We calculated the maximum atomic spin moment and formation energy of 10 crystals of four elements with PBEsol in VASP. The table reports the results. The mean atomic mass is not a result of the calculations. It follows directly from the formula.

| crystal | max. spin moment of an atom (μB) | formation energy (eV/atom) | mean atomic mass (u) |
|---|---|---|---|
| PrZnPO (R-3m) | 1.9 | -1.8731 | 63.32 |
| Ti4CrMoN6 (C2/m) | 2.0 | -1.4615 | 35.29 |
| KTiPI (R3m) | 0.8 | -0.8008 | 61.21 |
| VCo4W3P4 (Pm) | 0.2 | -0.6499 | 80.17 |
| MnCu2SnS4 (I-42m) | 4.0 | -0.4115 | 53.62 |
| Co4Ni3PtB4 (Amm2) | 0.9 | -0.2679 | 54.18 |
| CoNi2Cu6Pt3 (Pmm2) | 1.6 | -0.0429 | 95.24 |
| Sc2TiNbAg4 (Pmm2) | 0.6 | 0.0131 | 82.77 |
| CoPtIrRu (P4mm) | 1.4 | 0.0331 | 136.83 |
| ZnCo3Au3Pd (P4mm) | 1.8 | 0.0874 | 117.44 |

Among these crystals, ZnCo3Au3Pd reaches the highest formation energy. The crystal with the lowest formation energy is PrZnPO. The mean atomic mass and the formation energy mostly rise together in this table. Compare PrZnPO with MnCu2SnS4. The mean atomic mass is 63.32 u for PrZnPO and 53.62 u for MnCu2SnS4. The formation energy, however, is -1.8731 eV/atom for PrZnPO and -0.4115 eV/atom for MnCu2SnS4, so it is lower for PrZnPO.